**Elastic constant C13 and volume per atom for a set of crystals of space group R-3m that contain oxygen**

All entries are calculated values: the elastic constant C13 and volume per atom of 14 crystals of space group R-3m that contain oxygen, computed with rigid-ion Morse using LAMMPS.

```
crystal     C13 (GPa)  volume per atom (Å³)
SrCaO2          70.96                 15.20
Ca3Zn2O5        93.69                 11.73
Zn2Ni3O5       112.65                  9.14
Mg4MnO5         93.90                  9.80
CaZn3O4        100.62                 10.11
Mg3ZnSn2O8      87.99                 11.51
SrMgO2          72.31                 12.95
Mg3ZnSi2O8     110.60                  9.60
Mg2ScAl3O8     122.02                 10.10
NiO            115.25                  9.19
Mg3Zn2O5       101.87                  9.33
Co2Ni3O5       103.56                  9.33
SnSiO4          70.15                 22.28
Mg4Zn3O7       102.15                  9.32
```

A larger volume per atom is, for most entries, accompanied by a lower elastic constant C13. This does not apply to every pair. Mg2ScAl3O8 has a larger volume per atom than Mg4Zn3O7 (10.10 Å³ and 9.32 Å³) and nevertheless a higher elastic constant C13 (122.02 GPa and 102.15 GPa). A similar volume per atom does not imply a similar elastic constant C13: CaZn3O4 and Mg2ScAl3O8 agree closely in volume per atom (10.11 Å³ and 10.10 Å³), yet their elastic constants C13 are 100.62 GPa and 122.02 GPa. Among the entries, 3 crystals contain nickel. Their mean elastic constant C13 is 110.49 GPa, against 93.30 GPa for the rest of the table.